Calculations with vdW-DF-cx in SIESTA give the mean nearest-neighbour distance and band gap of the 11 crystals that contain oxygen shown in the table.

```
crystal    structure  mean nearest-neighbour distance (Å)  band gap (eV)
WO2           rutile                                 1.97          0.000
AlCuO2        P4/mmm                                 1.97          0.000
Mg3Cd2O5      I4/mmm                                 2.18          0.862
WO3             Cmcm                                 1.82          1.123
Ca2TaInO6     P4/mmm                                 2.13          1.131
ZnGeO2        P4/nmm                                 2.04          1.286
SnO             Pbcm                                 2.19          1.563
PbSb2O6        P-31m                                 2.11          1.676
Mg3ZnO4        Pm-3m                                 2.13          2.268
LaAl2BiO6      I-42m                                 2.03          2.443
TiSiO4          Pmma                                 1.69          3.367
```

The mean nearest-neighbour distance ranges from 1.69 Å for TiSiO4 to 2.19 Å for SnO. The mean nearest-neighbour distance and the band gap show no clear relation in this table.